Calculated ionisation energy and surface energy of films with (11-20) faces

For 11 films with (11-20) faces, the ionisation energy and surface energy were calculated with optB88-vdW. The calculations were performed with CP2K, and the results are collected in the table.

```
crystal,crystal structure,film,ionisation energy (eV),surface energy (J/m²)
Li2ClF(11-20),P3m1,10.7 Å,7.4,0.15
ZnCdTeSe(11-20),R3m,4.3 Å,5.7,0.34
AlGaAsN(11-20),P3m1,3.6 Å,5.6,0.27
CdTe(11-20),wurtzite,9.2 Å,5.6,0.29
ZnSiN2(11-20),P3m1,9.1 Å,5.3,1.15
InAlSb2(11-20),P3m1,4.5 Å,5.3,0.44
AlInSbN(11-20),P3m1,3.9 Å,5.2,0.30
Hf2CN4(11-20),P-3m1,5.3 Å,5.1,1.65
SnPbSe2(11-20),R-3m,8.7 Å,4.7,0.38
Si2GeC(11-20),P6_3mc,6.9 Å,4.5,0.44
RbLaS2(11-20),R-3m,8.5 Å,4.4,0.77
```

Where the surface energy is higher, the ionisation energy is mostly lower. Counter to this tendency, the ionisation energy of ZnSiN2(11-20) (5.3 eV) is higher than that of SnPbSe2(11-20) (4.7 eV), even though the surface energy of ZnSiN2(11-20) is higher (1.15 J/m² vs 0.38 J/m²). The tendency is also not followed by Hf2CN4(11-20) and Si2GeC(11-20). A higher surface energy is computed for Hf2CN4(11-20) (1.65 J/m²) than for Si2GeC(11-20) (0.44 J/m²), whereas the ionisation energy of Hf2CN4(11-20), 5.1 eV, is higher than that of Si2GeC(11-20), 4.5 eV. The highest ionisation energy in the table is found for Li2ClF(11-20), at 7.4 eV, and the lowest for RbLaS2(11-20), at 4.4 eV.